# Calculated density of states near the Fermi level and maximum shift of a host atom of point defects in crystals that contain hafnium

You'll find 12 point defects in crystals that contain hafnium listed below together with their density of states near the Fermi level and maximum shift of a host atom, each calculated with r2SCAN using VASP.

```
crystal,crystal structure,defect,DOS within 0.4 eV of the Fermi level (states/eV per atom),max. shift of a host atom (Å)
Hf2TiCN2,P-3m1,"N-on-C antisite, cell of 24 atoms",0.326,0.017
Zr3HfC3N,R3m,"Hf-on-Zr antisite (site 1 of 3), cell of 32 atoms",0.163,0.018
HfN,rock salt,"Hf vacancy, cell of 31 atoms",0.274,0.061
Hf2InC,P6_3/mmc,"C vacancy, cell of 31 atoms",0.318,0.073
Hf2TaC3,Immm,"C vacancy (site 1 of 2), cell of 29 atoms",0.208,0.104
Hf8N5,P-4m2,"Hf vacancy (site 2 of 4), cell of 25 atoms",0.407,0.127
HfTa2Si6,C222,"Si vacancy (10-fold site), cell of 35 atoms",0.292,0.163
ZrHfCN,P3m1,"Hf vacancy, cell of 35 atoms",0.277,0.172
ZrHf2CN2,P-3m1,"O interstitial, cell of 25 atoms",0.183,0.253
HfTaN2,P-6m2,"N interstitial, cell of 37 atoms",0.288,0.297
Hf2PtIrSi2,Pmc2_1,"Si interstitial, cell of 25 atoms",0.303,0.414
Hf5C4N,R-3m,"C interstitial, cell of 31 atoms",0.189,0.608
```

The maximum shift of a host atom does not follow the density of states near the Fermi level in any clear way in this set. The density of states near the Fermi level ranges from 0.163 states/eV per atom for the Hf-on-Zr antisite in Zr3HfC3N up to 0.407 states/eV per atom for the Hf vacancy in Hf8N5. Averaged over the 3 crystals that contain zirconium, the density of states near the Fermi level is 0.208 states/eV per atom. For the others it is 0.289 states/eV per atom.